Calculations with PBEsol in VASP gave the volume per atom, lattice parameter c and maximum atomic spin moment listed here. The table holds 6 crystals of space group P6_3/m. The mean atomic mass is not a calculated result. It follows from the formula.

```
crystal     volume per atom (Å³)  c (Å)  max. spin moment of an atom (μB)  mean atomic mass (u)
Ce3TaCl3O6                 14.92   5.34                              0.66                 61.82
Ca3FeN3                    15.41   4.93                              1.70                 31.16
TlFe3Te3                   21.64   4.15                              2.06                107.82
Mn3TlTe3                   21.86   4.17                              1.10                107.43
Ba3FeN3                    21.87   5.58                              1.45                 72.84
GdCl3                      23.45   4.04                              6.79                 65.90
```

There is a tendency here. A larger lattice parameter c mostly means a smaller maximum atomic spin moment. The tendency does not hold for Ca3FeN3 and Mn3TlTe3. The lattice parameter c is 4.93 Å for Ca3FeN3 and 4.17 Å for Mn3TlTe3. The maximum atomic spin moment is 1.70 μB for Ca3FeN3 and 1.10 μB for Mn3TlTe3, so larger for Ca3FeN3. The largest maximum atomic spin moment in the table belongs to GdCl3. The smallest belongs to Ce3TaCl3O6.